For 16 crystals of space group Cmmm, the table lists band gaps. These are calculated values, obtained with HSE06@PBE in GPAW 26.7.0. These calculations start from structures relaxed earlier with PBE. The mean atomic masses come straight from the chemical formulae rather than from the calculations.

```
crystal    mean atomic mass (u)  band gap (eV)
Ca3MgF8                   24.71            8.6
Mg3SnO4                   31.95            1.2
MgNb2O6                   34.01            4.2
Nb2O5                     37.97            3.4
MgZnCl4                   38.58            4.7
SrCaZr2O6                 40.61            5.2
MoTe2O9                   41.26            1.5
Y3NbO7                    42.87            4.7
HfSiO4                    45.10            3.6
GeSn3O8                   46.40            2.3
Ca2Br2O                   51.19            4.5
K4Br3Cl                   53.94            5.1
TaSbO5                    54.67            1.9
La3TaO7                   64.52            5.3
BiSbO4                    65.79            1.8
Sr2Br2O                   70.21            4.6
```

Comparing mean atomic mass with band gap across these crystals, I find no recognisable pattern. The band gap is largest for Ca3MgF8, at 8.6 eV, and smallest for Mg3SnO4, at 1.2 eV.